A computational survey of distance to the site's neighbours, density of states near the Fermi level and change in volume per atom in point defects in crystals that contain molybdenum

Using the unnamed code at the r2SCAN level, we have calculated the distance to the site's neighbours, density of states near the Fermi level and change in volume per atom of 8 point defects in crystals that contain molybdenum. The results are collected in the table below.

| crystal | crystal structure | defect | mean distance to neighbours (Å) | DOS within 0.4 eV of the Fermi level (states/eV per atom) | change in volume (%) |
|---|---|---|---|---|---|
| MoSeO | P2_13 | 25% In | 2.46 | 0.63 | 7.274 |
| Mo3B | Cmcm | O-doped, cell of 24 atoms | 2.49 | 0.62 | 0.920 |
| Al2Mo | Cmmm | Cd-doped, cell of 54 atoms | 2.81 | 0.59 | 0.642 |
| WMo5 | P2/m | 16.7% Ta | 2.76 | 0.55 | 0.276 |
| Mo3Sn | Pm-3n | In-doped, cell of 32 atoms | 2.85 | 0.55 | -0.053 |
| MoN | WC type | W-doped, cell of 36 atoms | 2.15 | 0.55 | 0.084 |
| TaMoN | P4/nmm | 25% As | 2.84 | 0.39 | 23.076 |
| Zr2Mo2SiC3 | P6_3mc | 25% Sc | 2.32 | 0.38 | -0.779 |

No clear relationship between the change in volume per atom and the distance to the site's neighbours emerges from this table. In-doped Mo3Sn shows the largest distance to the site's neighbours of the set (2.85 Å). At the other end lies W-doped MoN, with 2.15 Å.